Calculated band gaps, crystals of space group C2

For 7 crystals of space group C2 I ran rVV10 calculations in Quantum ESPRESSO. The table gives the resulting band gaps. The structures were relaxed beforehand with PBE. The mean atomic mass is not computed. I derived it from the formula.

```
crystal,band gap (eV),mean atomic mass (u)
GaInTeS,0.60,86.1
AlGaIn2Te2S2,0.45,80.7
AlInTeS,0.50,75.4
ZnAl2P2I2,1.06,62.2
Hf3GeO8,4.15,61.3
Ti3GeO8,3.47,28.7
Si3GeO8,4.41,23.7
```

The band gap ranges from 0.45 eV for AlGaIn2Te2S2 to 4.41 eV for Si3GeO8. Crystals with a higher mean atomic mass mostly have a smaller band gap.

GaInTeS and AlGaIn2Te2S2 go against this. GaInTeS has the higher mean atomic mass (86.1 u against 80.7 u), yet its band gap is larger: 0.60 eV against 0.45 eV. For ZnAl2P2I2 and Hf3GeO8 the mean atomic mass is almost equal (62.2 u, 61.3 u). Their band gaps differ clearly, 1.06 eV and 4.15 eV.